Calculated values of the volume per atom and formation energy are reported for 12 crystals that contain copper. GPAW 26.7.0 was used throughout, with PBEsol as the method.

<table>
<tr><th>crystal</th><th>structure</th><th>volume per atom (Å³)</th><th>formation energy (eV/atom)</th></tr>
<tr><td>CuPbH3</td><td>cubic perovskite</td><td>10.182</td><td>0.319</td></tr>
<tr><td>CoCuSn</td><td>P6_3/mmc</td><td>13.847</td><td>0.114</td></tr>
<tr><td>CuBiTe2</td><td>R3m</td><td>31.423</td><td>0.056</td></tr>
<tr><td>In3CuAu2</td><td>P3m1</td><td>20.322</td><td>0.016</td></tr>
<tr><td>TiNb2NiCu6</td><td>P4mm</td><td>13.034</td><td>0.003</td></tr>
<tr><td>AlCu5AgSn</td><td>R3m</td><td>13.903</td><td>-0.023</td></tr>
<tr><td>SrCu5</td><td>P6/mmm</td><td>15.494</td><td>-0.050</td></tr>
<tr><td>ZnCu</td><td>P4/mmm</td><td>12.367</td><td>-0.105</td></tr>
<tr><td>Al2CuAu</td><td>P-3m1</td><td>16.584</td><td>-0.219</td></tr>
<tr><td>Ti2AlCu</td><td>Pmmm</td><td>14.743</td><td>-0.238</td></tr>
<tr><td>Al2CoCu</td><td>Heusler</td><td>12.104</td><td>-0.378</td></tr>
<tr><td>InCuO2</td><td>R-3m</td><td>13.646</td><td>-1.151</td></tr>
</table>

The volume per atom does not vary in any systematic way with the formation energy for these crystals. The lowest formation energy is obtained for InCuO2, with -1.151 eV/atom, and the highest for CuPbH3, with 0.319 eV/atom.